This log entry collects the bulk modulus and longitudinal speed of sound of 14 crystals that contain aluminium, calculated at the MACE-MPA-0 level in MACE. Mean atomic mass comes from the chemical formula, not from the calculations.

| crystal | structure | bulk modulus (GPa) | longitudinal speed of sound (km/s) | mean atomic mass (u) |
|---|---|---|---|---|
| TaNbAl2O8 | Pnc2 | 217 | 7.7 | 38.0 |
| Cs2AlAuI6 | P4/mmm | 18 | 2.4 | 125.1 |
| Al8Cu3Ru | C222 | 119 | 6.2 | 42.3 |
| AlGa2SbN2 | Cm | 43 | 3.8 | 52.7 |
| Mg2AlInP2O10 | P2_1 | 63 | 5.7 | 25.8 |
| AlW2 | Fmmm | 235 | 4.9 | 131.6 |
| AlCuHg2Se4 | I-4 | 49 | 3.4 | 100.9 |
| Mg5Al3 | Amm2 | 50 | 5.9 | 25.3 |
| ZnAl3In | P-1 | 54 | 3.9 | 52.2 |
| NbCrAlC | P6_3mc | 179 | 7.2 | 46.0 |
| TaNb3Al4O16 | Immm | 198 | 7.9 | 34.3 |
| Ti2Al3Ni | Pmm2 | 131 | 7.1 | 39.2 |
| AlGaSe3 | Cc | 32 | 3.7 | 66.7 |
| TiAl | P4/mmm | 125 | 7.6 | 37.4 |

TaNb3Al4O16 has the highest longitudinal speed of sound of the set, 7.9 km/s, while the lowest longitudinal speed of sound is that of Cs2AlAuI6, 2.4 km/s. Set side by side, longitudinal speed of sound and bulk modulus mostly move in the same direction, a higher longitudinal speed of sound going with a higher bulk modulus.

An exception is TiAl against AlW2. Its longitudinal speed of sound is higher (7.6 km/s against 4.9 km/s), yet its bulk modulus is lower (125 GPa against 235 GPa). Mean longitudinal speed of sound: 7.6 km/s for the 3 crystals that contain niobium, 5.0 km/s for all others. The longitudinal speed of sound of TaNbAl2O8 is 7.7 km/s, close to the 7.6 km/s of TiAl, yet the bulk modulus is 217 GPa for one and 125 GPa for the other.